This table lists the minimum direct gap and ionisation energy of 12 films with (100) faces. The values were calculated with LDA in Quantum ESPRESSO.

```
crystal        crystal structure                    film  minimum direct gap (eV)  ionisation energy (eV)
Sr2MgWO6(100)               I4/m                  11.0 Å                    1.873                   5.768
Sc3Ga2N5(100)               C2/m                   7.0 Å                    1.000                   5.031
ZnO(100)                P4_2/mnm                  11.1 Å                    1.034                   5.949
ZrHfO4(100)                 Pmmn                   3.5 Å                    3.672                   6.316
RbGaF4(100)                    –   7 Å, F at the surface                    5.411                   8.901
Zn4CdSe5(100)              I-4m2                   6.0 Å                    1.575                   5.687
Ga2InAs3(100)               Imm2                   4.1 Å                    1.606                   5.332
RbGaBrF3(100)                  –  7 Å, Br at the surface                    4.044                   7.210
In3AsP2(100)                Imm2                   6.3 Å                    0.854                   5.263
P3N5(100)                   Imm2                   5.2 Å                    1.862                   6.948
HfO2(100)               P4_2/nmc                   3.5 Å                    3.959                   6.374
PbClF(100)                P4/nmm                   8.0 Å                    3.723                   6.829
```

The ionisation energy ranges from 5.031 eV for Sc3Ga2N5(100) to 8.901 eV for RbGaF4(100). The minimum direct gap and the ionisation energy seem to rise together. There may be exceptions to this. The trend does not hold for ZrHfO4(100) and P3N5(100). ZrHfO4(100) has a minimum direct gap of 3.672 eV, while P3N5(100) has 1.862 eV. However, ZrHfO4(100) has an ionisation energy of 6.316 eV, which is lower than the 6.948 eV of P3N5(100). The tendency also fails for Ga2InAs3(100) and ZnO(100). Ga2InAs3(100) has a minimum direct gap of 1.606 eV, while ZnO(100) has 1.034 eV. So Ga2InAs3(100) has the larger minimum direct gap. Its ionisation energy is lower, though, with 5.332 eV against 5.949 eV for ZnO(100). The mean ionisation energy differs between two groups. It is 7.647 eV for the 3 crystals that contain fluorine. It is 5.852 eV for the others.